For this exercise we computed the energy above the bulk, mean nearest-neighbour distance and maximum atomic spin moment of 10 sheets that contain sulfur with PBE+D3(BJ), using GPAW 26.7.0, and collected the results in the following table.

| crystal | form | energy above the bulk (J/m²) | mean nearest-neighbour distance (Å) | max. spin moment of an atom (μB) |
|---|---|---|---|---|
| V2AsPS6 | single layer | 0.4 | 2.23 | 1.74 |
| Ga2NiS4 | single layer | 0.3 | 2.29 | 1.28 |
| TiVS4 | 2 layers | 0.6 | 2.36 | 0.46 |
| VAlSe2S2 | single layer | 0.5 | 2.38 | 0.47 |
| VSeS | single layer | 0.6 | 2.40 | 0.86 |
| Hf2VS6 | 2 layers | 0.5 | 2.45 | 0.98 |
| ZrVSe2S2 | single layer | 0.5 | 2.46 | 1.10 |
| VSn2S6 | single layer | 0.4 | 2.47 | 0.98 |
| Hf2VSe2S4 | single layer | 0.5 | 2.49 | 1.09 |
| VSn2Se4S2 | single layer | 0.4 | 2.54 | 1.16 |

Of all the crystals here, V2AsPS6 has the largest maximum atomic spin moment (1.74 μB), while TiVS4 has the smallest (0.46 μB). There is a general tendency in the table for the maximum atomic spin moment to decrease as the energy above the bulk increases. You can see an exception in ZrVSe2S2 and VSn2S6: ZrVSe2S2 has the higher energy above the bulk of the two, 0.5 J/m² compared with 0.4 J/m², and still its maximum atomic spin moment (1.10 μB) is larger than that of VSn2S6 (0.98 μB).